Band gaps of crystals that contain antimony

The table lists the band gaps of 10 crystals that contain antimony. The values were calculated with r2SCAN+D3(BJ) in GPAW 26.7.0. The calculations used structures relaxed beforehand with PBEsol. The mean atomic mass comes from the formula alone, not from the calculations.

```
crystal,mean atomic mass (u),band gap (eV)
AlGaTlSb3 (P3m1),111.1,0.000
GaInSb2 (R3m),107.0,0.000
Cu3Ag3SnSb (Pmm2),94.3,0.000
In4SbAsP2 (Pmm2),89.7,0.178
AlInSbAs (Pmm2),84.6,0.614
Ga3SbAs2 (I-4m2),80.1,0.537
Ga6Sb2AsP3 (P1),69.1,1.028
Mg3Sb2 (P-3m1),63.3,0.555
Na6BiSb (P-6m2),58.6,0.603
NaMgSb (P4/nmm),56.4,1.464
```

Most crystals with a larger band gap show a lower mean atomic mass. AlInSbAs and Mg3Sb2 are an exception. AlInSbAs has the larger band gap (0.614 eV against 0.555 eV). Yet its mean atomic mass is higher, at 84.6 u against 63.3 u. The band gap of AlInSbAs and Na6BiSb is nearly the same (0.614 eV and 0.603 eV). Their mean atomic mass values, 84.6 u and 58.6 u, are clearly apart.